## Crystals that contain oxygen: band gap, density, bulk modulus and volume per atom

Below are 20 crystals that contain oxygen. Their band gap, density, bulk modulus and volume per atom were calculated with SG4. The program was VASP.

```
crystal,structure,band gap (eV),density (g/cm³),bulk modulus (GPa),volume per atom (Å³)
Ba2Cu2O3,C2/m,1.750,5.2,48.7,20.5
InO,I4/mmm,0.575,6.0,91.0,18.2
AlIn3O4,Amm2,1.248,5.4,95.2,16.7
AlInO2,I4mm,2.286,4.8,110.2,15.0
BaZrO3,cubic perovskite,3.179,6.3,162.0,14.6
SnO2,I4_1/amd,1.545,6.1,150.7,13.8
Ba2ZrTiO6,Fm-3m,2.371,6.3,169.4,13.5
ReO3,ReO3 type,0.000,7.3,258.1,13.4
SnO2,Pbca,1.206,6.5,164.4,12.8
SnO2,rutile,0.916,6.8,189.4,12.2
Ca2MgO3,P-3m1,3.912,3.5,123.8,12.2
BaGeO3,cubic perovskite,0.000,7.2,160.7,11.9
TeO3,R-3c,1.345,6.2,97.1,11.7
SrGeO3,cubic perovskite,0.206,6.3,178.0,11.0
CaGeO3,cubic perovskite,0.874,5.1,189.8,10.5
MgGa2O4,spinel,3.269,5.2,175.9,10.4
Mg2AlGa3O8,R-3m,3.485,4.8,179.6,10.2
MgAlGaO4,Imma,3.898,4.4,184.2,10.0
Mg2Al3GaO8,R-3m,4.411,4.0,188.3,9.7
MgAl2O4,spinel,5.202,3.6,192.3,9.5
```

The highest bulk modulus in the table belongs to ReO3, at 258.1 GPa. The lowest belongs to Ba2Cu2O3, at 48.7 GPa. Compare the bulk modulus with the volume per atom. Where the bulk modulus is higher, the volume per atom tends to be smaller. Not every pair follows the trend. For ReO3, the bulk modulus is 258.1 GPa and the volume per atom is 13.4 Å³. For MgGa2O4, they are 175.9 GPa and 10.4 Å³. So ReO3 has the higher bulk modulus but the larger volume per atom. Compare Ba2ZrTiO6 with TeO3. The bulk modulus is 169.4 GPa for Ba2ZrTiO6 and 97.1 GPa for TeO3. Ba2ZrTiO6 thus has the higher bulk modulus. Its volume per atom is nevertheless larger, with 13.5 Å³ versus 11.7 Å³. This is another exception. A similar bulk modulus does not mean a similar volume per atom. AlIn3O4 and TeO3 show this. Their bulk moduli are 95.2 GPa and 97.1 GPa, their volumes per atom 16.7 Å³ and 11.7 Å³. Keep in mind that some of these crystals exist only on paper. The calculations do not show which of them can be made.